We calculated minimum direct gap, ionisation energy and electron affinity for 14 films that contain tellurium with LAK in VASP, and the results are collected in the table below. The geometries were taken as relaxed with PBE, a different method from the one used for these results.

```
crystal          crystal structure                     film  minimum direct gap (eV)  ionisation energy (eV)  electron affinity (eV)
SrTe(110)                rock salt                   11.9 Å                      1.8                    4.26                     2.5
Pb3TeSe2(100)                 Immm                    8.9 Å                      1.1                    4.67                     3.6
NaBiTeSe(11-20)                R3m                    6.5 Å                      0.9                    4.78                     4.0
SnPbTeSe(11-20)                R3m                    4.5 Å                      1.4                    4.79                     3.4
HfSiTe4(110)                Cmc2_1                   11.4 Å                      0.7                    4.82                     4.1
CdHgTeS(11-20)                   –   8 Å, Te at the surface                      1.0                    4.99                     3.9
HgTe(110)              zinc blende                   14.1 Å                      0.4                    5.02                     4.6
MgCd4TeS4(100)               I-4m2                    8.6 Å                      1.5                    5.47                     3.9
CdTe(110)              zinc blende                    7.0 Å                      1.8                    5.49                     3.7
Cd3TeSeS(100)                 Imm2                    8.9 Å                      1.6                    5.67                     4.1
MgTe2(111)                    Pa-3                   12.3 Å                      1.0                    5.80                     4.8
MgCdTe2(11-20)                 R3m                    4.6 Å                      2.8                    5.87                     3.1
Mg3Te2S(10-10)                   –   12 Å, S at the surface                      3.1                    5.99                     2.9
MgTe(10-10)                      –  12 Å, Te at the surface                      3.1                    6.09                     3.0
```

Sorting by minimum direct gap mostly sorts by electron affinity in reverse: crystals with a larger minimum direct gap generally show a smaller electron affinity. Cd3TeSeS(100) goes against this: its minimum direct gap is larger than that of Pb3TeSe2(100) (1.6 eV against 1.1 eV), yet its electron affinity is larger (4.1 eV against 3.6 eV).